Minimum direct gaps in crystals of space group R3m

This table covers 9 crystals of space group R3m. It gives their minimum direct gaps, calculated with PBE. The program was Quantum ESPRESSO. The mass column needs no calculation. The formula fixes it.

```
crystal       minimum direct gap (eV)  mean atomic mass (u)
Zr3Hf2Pb5O15                     3.09                    76
GaAgO2                           0.98                    52
MgZn2CdO4                        0.54                    41
Sc4Al2GaN7                       1.66                    29
Zn2Cd2HgS5                       0.65                    72
SnPbTeSe                         0.25                   133
Li2ZnCdP2                        0.86                    42
Si6Ge                            1.20                    34
AlGa3P4                          1.67                    45
```

Sorting by mean atomic mass gives no clear order in the minimum direct gap.

Not every crystal here has been made. Calculations of this kind cannot tell which ones can be.